We calculated the distance to the site's neighbours and maximum gap near the Fermi level for 11 point defects in crystals that contain magnesium with PBEsol in VASP 6.6.1, and the results are listed below.

| crystal | crystal structure | defect | mean distance to neighbours (Å) | max. gap near the Fermi level (eV) |
|---|---|---|---|---|
| MgSiO3 | C2/m | F-doped, cell of 30 atoms | 1.806 | 3.36 |
| MgF2 | Pa-3 | 25% Cu | 2.053 | 3.79 |
| Mg5ZnO6 | C2/m | 20% Cu | 2.127 | 1.53 |
| Mg2ZnO3 | I4/mmm | H-doped, cell of 30 atoms | 2.149 | 3.14 |
| Mg3Zn4Se4S3 | Imm2 | 25% P | 2.357 | 1.47 |
| MgHgS2 | R3m | 25% N, +1.5% biaxial strain in the (0001) plane | 2.409 | 0.41 |
| Mg2AsCl | P3m1 | 11.1% Se, −1.2% biaxial strain in the (0001) plane | 2.534 | 1.10 |
| MgZnCdTe3 | P6_3mc | Se-doped, cell of 36 atoms | 2.599 | 0.96 |
| MgHgTe2 | R3m | Ag-doped, cell of 28 atoms | 2.731 | 0.22 |
| Mg3P2 | Pn-3m | 6.25% Se | 2.777 | 0.85 |
| MgTe | I4/mmm | 3.7% Sb, +1.5% biaxial strain in the (001) plane | 3.021 | 0.74 |

Of all the crystals in the table, MgTe with 3.7% Sb has the largest distance to the site's neighbours, 3.021 Å, and F-doped MgSiO3 has the smallest, 1.806 Å. Crystals with a larger maximum gap near the Fermi level mostly have a smaller distance to the site's neighbours. Here is one case that does not fit: the maximum gap near the Fermi level is 0.96 eV for Se-doped MgZnCdTe3 and 0.41 eV for MgHgS2 with 25% N, while the distance to the site's neighbours is 2.599 Å for Se-doped MgZnCdTe3 and 2.409 Å for MgHgS2 with 25% N, so Se-doped MgZnCdTe3 has the larger distance to the site's neighbours of the two. We can split the table into two groups: 3 crystals that contain oxygen, with a mean distance to the site's neighbours of 2.027 Å, and the rest, with a mean of 2.560 Å.